# Calculated work function and surface energy of films with (11-20) faces

For 9 films with (11-20) faces, the work function and surface energy given here were calculated with r2SCAN, using GPAW.

| crystal | crystal structure | film | work function (eV) | surface energy (J/m²) |
|---|---|---|---|---|
| ZrTiN2(11-20) | R-3m | 9.3 Å | 2.6 | 2.71 |
| HfWC(11-20) | P3m1 | 6.2 Å | 3.4 | 3.15 |
| ZrBeB(11-20) | P-6m2 | 6.8 Å | 3.6 | 3.00 |
| HfTaC2(11-20) | R-3m | 6.4 Å | 3.7 | 3.63 |
| SrGaSiH(11-20) | P3m1 | 6.2 Å | 4.0 | 0.93 |
| AlCu(11-20) | WC type | 6.9 Å | 4.2 | 1.21 |
| InNiAg(11-20) | P3m1 | 8.9 Å | 4.5 | 0.92 |
| PdTe(11-20) | NiAs type | 12.5 Å | 4.8 | 0.49 |
| PtRu(11-20) | WC type | 4.1 Å | 5.1 | 2.42 |

Where the work function is larger, the surface energy is mostly lower. HfTaC2(11-20) goes against this trend. Its work function is larger than that of ZrTiN2(11-20), 3.7 eV against 2.6 eV. Yet its surface energy is higher, 3.63 J/m² against 2.71 J/m².